**Calculated substitution energy, change in volume per atom, distance to the site's neighbours and maximum gap near the Fermi level for point defects in crystals that contain carbon**

Below are 9 point defects in crystals that contain carbon. For each, the substitution energy, change in volume per atom, distance to the site's neighbours and maximum gap near the Fermi level were calculated with PBEsol, using VASP.

| crystal | crystal structure | defect | substitution energy (eV) | change in volume (%) | mean distance to neighbours (Å) | max. gap near the Fermi level (eV) |
|---|---|---|---|---|---|---|
| SiCO4 | P2_1 | Ga-doped, cell of 24 atoms | −1.125 | 16.1 | 1.8282 | 5.198 |
| SiC | zinc blende | N-doped, cell of 54 atoms | −1.009 | −0.5 | 1.9117 | 1.219 |
| CO2 | P3_121 | Ga-doped, cell of 27 atoms | −0.891 | 10.4 | 1.8042 | 5.941 |
| Si4SnC5 | R3m | N-doped, cell of 30 atoms | −0.361 | −0.6 | 1.9360 | 0.361 |
| HfSiC2 | P3m1 | Al-doped, cell of 36 atoms | 1.197 | 0.9 | 2.0794 | 0.624 |
| Al4C3 | R-3m | Mg-doped, cell of 28 atoms | 2.447 | 1.5 | 2.1157 | 1.118 |
| GeSiC2 | P-4m2 | As-doped, cell of 32 atoms | 3.011 | 4.6 | 2.2440 | 0.460 |
| Si3GeC4 | P3m1 | As-doped, cell of 32 atoms | 3.574 | 4.7 | 2.2401 | 0.250 |
| C | diamond | N-doped, +0.5% biaxial strain in the (111) plane, cell of 32 atoms | 4.038 | 0.1 | 1.5931 | 3.397 |

Among these crystals, the maximum gap near the Fermi level of Ga-doped CO2 is largest, namely 5.941 eV. That of As-doped Si3GeC4 is smallest, namely 0.250 eV. The distance to the site's neighbours and the maximum gap near the Fermi level tend to move in opposite directions. Where the distance to the site's neighbours is larger, the maximum gap near the Fermi level is mostly smaller. Mg-doped Al4C3 is an exception. Its distance to the site's neighbours is larger than that of N-doped Si4SnC5 (2.1157 Å against 1.9360 Å). Yet its maximum gap near the Fermi level, 1.118 eV, is larger than that of N-doped Si4SnC5, 0.361 eV. The mean maximum gap near the Fermi level is 1.352 eV among the 6 crystals that contain silicon. It is 3.485 eV among all other entries. The defects are neutral. Their energies refer to atoms exchanged with the pure elements.